# Surface energy and work function of films with (010) faces

The table below lists the surface energy and work function of 7 films with (010) faces, all calculated with PBE in VASP 6.6.1.

| crystal | crystal structure | film | surface energy (J/m²) | work function (eV) |
|---|---|---|---|---|
| WMo(010) | Cmmm | 4.5 Å | 2.9 | 4.5 |
| Fe3CoNiPd(010) | Amm2 | 3.7 Å | 2.0 | 4.6 |
| Nb2CS(010) | Imm2 | 6.4 Å | 1.7 | 4.9 |
| TiAl2(010) | Cmmm | 12.1 Å | 1.6 | 4.2 |
| Ba2AlAs(010) | Amm2 | 7.6 Å | 0.6 | 2.9 |
| CoAgSn2(010) | Pmn2_1 | 6.9 Å | 0.6 | 4.4 |
| Hg(010) | bcc | 8.5 Å | 0.1 | 3.9 |

Broadly speaking, where the work function is larger, the surface energy is higher as well. Not every pair follows this. The surface energy of Nb2CS(010) (1.7 J/m²) is lower than that of WMo(010) (2.9 J/m²), even though Nb2CS(010) has a larger work function, 4.9 eV against 4.5 eV.